### Overview of surface energy, electron affinity, minimum direct gap and ionisation energy in films that contain aluminium

The values below are surface energy, electron affinity, minimum direct gap and ionisation energy of 7 films that contain aluminium, computed with PBEsol as implemented in CP2K.

| crystal | crystal structure | film | surface energy (J/m²) | electron affinity (eV) | minimum direct gap (eV) | ionisation energy (eV) |
|---|---|---|---|---|---|---|
| VAlC2(10-10) | P6_3mc | 5.7 Å | 1.70 | 4.9 | 0.506 | 5.245 |
| AlGaO3(100) | C2/m | 11.8 Å | 0.58 | 4.1 | 3.159 | 7.236 |
| AlN(0001) | P6_3/mmc | 8.4 Å | 1.01 | 2.0 | 3.772 | 5.465 |
| Al2GaInN4(100) | I-4 | 11.4 Å | 2.58 | 4.4 | 0.570 | 4.768 |
| AlCoO3(0001) | R-3 | 17.1 Å | 1.68 | 5.2 | 0.737 | 5.890 |
| Al5AsP4(100) | I-4 | 13.1 Å | 1.57 | 4.9 | 0.854 | 5.259 |
| AlBPN(11-20) | R3m | 9.5 Å | 1.68 | 4.2 | 1.240 | 5.186 |

The surface energy ranges from 0.58 J/m² for AlGaO3(100) to 2.58 J/m² for Al2GaInN4(100). In this table, the minimum direct gap tends to fall as the surface energy rises. Against this tendency, AlN(0001) combines a higher surface energy than AlGaO3(100) (1.01 J/m² against 0.58 J/m²) with a minimum direct gap that is larger (3.772 eV against 3.159 eV).